# Maximum gap near the Fermi level and substitution energy for point defects in crystals that contain aluminium: calculated values

We computed maximum gap near the Fermi level and substitution energy with PBE in GPAW for 14 point defects in crystals that contain aluminium, and the table gives the results.

| crystal | crystal structure | defect | max. gap near the Fermi level (eV) | substitution energy (eV) |
|---|---|---|---|---|
| AlN | wurtzite | Pb-doped, −1.5% biaxial strain in the (0001) plane, cell of 36 atoms | 2.111 | 6.97 |
| AlGaH6 | Imma | Hg-doped, cell of 32 atoms | 0.581 | 2.92 |
| AlAgSe2 | I-42d | Hg-doped, cell of 32 atoms | 0.900 | 2.44 |
| GaAlAs2 | P-4m2 | Si-doped, +2% biaxial strain in the (001) plane, cell of 32 atoms | 0.528 | 1.76 |
| Al4Sb2AsP | R3m | Si-doped, cell of 32 atoms | 0.690 | 1.66 |
| Al2SbAs | P-4m2 | Pb-doped, cell of 32 atoms | 0.207 | 1.45 |
| Al2CdTe4 | I-4 | Pb-doped, cell of 35 atoms | 1.007 | 1.25 |
| AlInCu2S4 | I-4 | Co-doped, cell of 32 atoms | 0.394 | 1.05 |
| AlGa2As3 | C222 | Sb-doped, cell of 24 atoms | 0.460 | 0.68 |
| Al3Ga2InAs6 | Cm | Sb-doped, cell of 24 atoms | 0.499 | 0.59 |
| AlGa2SbAs2 | Cm | Bi-doped, cell of 36 atoms | 0.220 | 0.50 |
| Al3AsP2 | Cm | S-doped, cell of 24 atoms | 1.357 | 0.04 |
| AlB2N3 | Imm2 | O-doped, cell of 30 atoms | 2.964 | 0.03 |
| NbAlFe2 | Heusler | Ta-doped, cell of 32 atoms | 0.294 | -0.20 |

Knowing the maximum gap near the Fermi level of a crystal here tells you little about its substitution energy. The highest substitution energy in the table belongs to Pb-doped AlN (6.97 eV), the lowest to Ta-doped NbAlFe2 (-0.20 eV). The defect energies assume atoms are exchanged with the pure elements, and the defects carry no charge.